With PBE in VASP 6.6.1, the density and volume per atom were calculated for 10 crystals of three elements. The table collects the results. The mean atomic mass is not a result of the calculations. It follows directly from the chemical formula.

\begin{tabular}{lrrr}
\hline
crystal & density (g/cm³) & volume per atom (Å³) & mean atomic mass (u) \\
\hline
Ba3SbS2 (P4/mmm) & 3.722 & 44.45 & 99.6 \\
HfSi2B2 (P6/mmm) & 4.176 & 20.38 & 51.3 \\
NaAg2I3 (P-3m1) & 4.402 & 38.95 & 103.2 \\
Al2BiP (P-4m2) & 4.641 & 26.29 & 73.5 \\
BeGeSb2 (P-4m2) & 5.103 & 26.45 & 81.3 \\
PtSeS4 (I422) & 6.124 & 18.18 & 67.0 \\
ZnAg2S2 (P-3m1) & 6.178 & 18.56 & 69.0 \\
CaCo2As2 (I4/mmm) & 6.184 & 16.53 & 61.6 \\
Zn3BiO (P-62m) & 6.569 & 21.29 & 84.2 \\
Hf2SiBr (P6/mmm) & 8.158 & 23.66 & 116.2 \\
\hline
\end{tabular}

Of all entries, Ba3SbS2 has the largest volume per atom (44.45 Å³) and CaCo2As2 the smallest (16.53 Å³). Across the table, a larger volume per atom is mostly found in crystals whose mean atomic mass is higher. Against this tendency, PtSeS4 has a higher mean atomic mass than HfSi2B2 (67.0 u against 51.3 u) but a smaller volume per atom (18.18 Å³ against 20.38 Å³).